Listed below are the mean nearest-neighbour distance, ionisation energy and band gap of 11 films that contain nitrogen, as calculated with PBE using the unnamed code.

```
crystal           crystal structure                    film  mean nearest-neighbour distance (Å)  ionisation energy (eV)  band gap (eV)
AlBN2(010)                   Pmc2_1                  10.1 Å                                 1.66                    5.23            2.1
LiSiNO(100)                  Pca2_1                   5.2 Å                                 1.69                    5.83            3.4
ZnGeN2(11-20)                   R3m                   4.8 Å                                 1.84                    5.59            0.6
Al2Ga2AsN3(010)                  Cm                   6.8 Å                                 1.93                    5.15            1.3
ScAlIn2N4(11-20)                  –  7 Å, Al at the surface                                 1.96                    5.51            1.4
YScAlInN4(010)                   Cm                   7.0 Å                                 1.98                    4.20            1.4
Al2PN(11-20)                   P3m1                  15.7 Å                                 2.00                    4.94            0.5
Sc3AlN4(010)                   C2/m                   7.8 Å                                 2.04                    3.49            0.7
Al5P3N2(11-20)                  R3m                   5.4 Å                                 2.10                    5.31            0.7
ScInN2(11-20)                  R-3m                  14.8 Å                                 2.21                    4.21            0.5
Sc2InN3(010)                   Immm                   9.2 Å                                 2.23                    4.08            1.2
```

Of the crystals listed, LiSiNO(100) has the highest ionisation energy (5.83 eV) and Sc3AlN4(010) the lowest ionisation energy (3.49 eV). In general, a higher ionisation energy is accompanied by a smaller mean nearest-neighbour distance. One deviation from the trend is found when Al5P3N2(11-20) is compared with YScAlInN4(010): with a higher ionisation energy (5.31 eV against 4.20 eV), Al5P3N2(11-20) nevertheless has a mean nearest-neighbour distance that is larger (2.10 Å against 1.98 Å). The ionisation energy of AlBN2(010) is 5.23 eV, close to the 5.31 eV of Al5P3N2(11-20), whereas the mean nearest-neighbour distance is 1.66 Å for AlBN2(010) and 2.10 Å for Al5P3N2(11-20). Among the crystals in the table, 5 contain scandium. Their mean ionisation energy is 4.30 eV, while that of the others is 5.34 eV.